# Volume per atom, minimum optical phonon frequency, maximum zone-centre phonon frequency without LO shift and density of crystals that contain aluminium

Below are the volume per atom, minimum optical phonon frequency, maximum zone-centre phonon frequency without LO shift and density of 15 crystals that contain aluminium. All values come from CHGNet 0.3.0 calculations run in the chgnet package.

| crystal | structure | volume per atom (Å³) | min. optical phonon at Γ (cm⁻¹) | max. phonon at Γ, no LO shift (cm⁻¹) | density (g/cm³) |
|---|---|---|---|---|---|
| SrTiAl2O6 | P4/mmm | 10.11 | -422.4 | 907 | 4.689 |
| AlAsO4 | I-4 | 16.97 | 114.0 | 887 | 2.706 |
| LuAlBi2O6 | P4/mmm | 13.10 | -272.2 | 815 | 9.076 |
| GaAl3N4 | P-4m2 | 10.89 | 154.9 | 729 | 3.941 |
| LaAl2FeO6 | I-42m | 10.34 | -163.7 | 728 | 5.535 |
| ScAl3C3 | P6_3/mmc | 11.73 | 57.3 | 705 | 3.275 |
| Al4C3 | R-3m | 11.65 | 141.7 | 693 | 2.930 |
| Sc4AlN5 | I4/mmm | 10.99 | -210.9 | 656 | 4.184 |
| AlFe2BiO6 | R3 | 11.45 | 97.5 | 642 | 6.436 |
| Al2S3 | R-3 | 17.71 | 69.7 | 425 | 2.816 |
| Al2AsP | P-4m2 | 22.07 | 15.2 | 322 | 3.007 |
| Al3Pt2 | P-3m1 | 16.30 | 69.2 | 282 | 9.597 |
| AlInAs2 | P-4m2 | 26.29 | 44.5 | 263 | 4.606 |
| SrAl2Si2 | P-3m1 | 22.97 | 77.4 | 209 | 2.859 |
| AlGa2As3 | Imm2 | 23.69 | 30.6 | 207 | 4.569 |

A larger volume per atom is, as a rule, accompanied by a lower maximum zone-centre phonon frequency without LO shift. AlAsO4 departs from this pattern relative to Sc4AlN5. Its volume per atom is larger, 16.97 Å³ against 10.99 Å³, while its maximum zone-centre phonon frequency without LO shift is higher, 887 cm⁻¹ against 656 cm⁻¹. In this table, a negative phonon frequency stands for an imaginary one and indicates that the structure is unstable as given.